Below are 18 crystals that contain magnesium. Their Young's modulus, formation energy, maximum zone-centre phonon frequency without LO shift and bulk modulus come from calculations with SevenNet-0, run in SevenNet.

```
crystal,structure,Young's modulus (GPa),formation energy (eV/atom),"max. phonon at Γ, no LO shift (cm⁻¹)",bulk modulus (GPa)
MgHfO3,Cmce,162.98,-3.1674,683,118
MgHf2ZnO6,R3,148.38,-2.9258,634,152
MgSiO3,C2/m,178.67,-2.8022,1007,107
Mg4ZnO5,R-3m,203.61,-2.4524,590,142
MgZnSi2O6,R3,225.84,-2.4486,771,178
Mg4Zn3O7,R-3m,181.06,-2.1343,589,152
Ca2MgSO6,Fm-3m,193.22,-2.1197,969,160
MgZnO2,P-4m2,113.96,-2.0564,514,121
Mg3Zn2CdO6,Cm,101.44,-1.9792,558,115
Mg3Se2S,I-4m2,47.94,-1.3036,318,48
Mg3Se2S,P3m1,46.33,-1.3005,330,48
Mg3ZnSe4,Cmmm,74.41,-1.0097,292,68
MgCu2SiSe2S2,Fmm2,54.65,-0.6162,419,65
MgMn5Se3S3,P3m1,41.83,-0.5886,305,52
MgCu2SeS2,P3m1,35.15,-0.5049,342,63
Ba4MgCdSn2,R-3m,18.42,-0.4904,106,20
MgCoAu,Amm2,67.50,-0.1006,297,91
MgAg,P3m1,47.34,-0.0864,253,56
```

For the bulk modulus, the two ends of the range are MgZnSi2O6 and Ba4MgCdSn2. MgZnSi2O6 sits at the top with 178 GPa, and Ba4MgCdSn2 sits at the bottom with 20 GPa. Compare the columns for Young's modulus and bulk modulus. Where the Young's modulus is higher, the bulk modulus is mostly higher too. Mg3Se2S (I-4m2) and MgCu2SeS2 go against this tendency. Mg3Se2S (I-4m2) has the higher Young's modulus of the two (47.94 GPa and 35.15 GPa), but its bulk modulus of 48 GPa is lower than that of MgCu2SeS2, which is 63 GPa. Of the crystals in the table, 9 contain oxygen. These have a mean bulk modulus of 138 GPa. The other crystals have a mean of 57 GPa.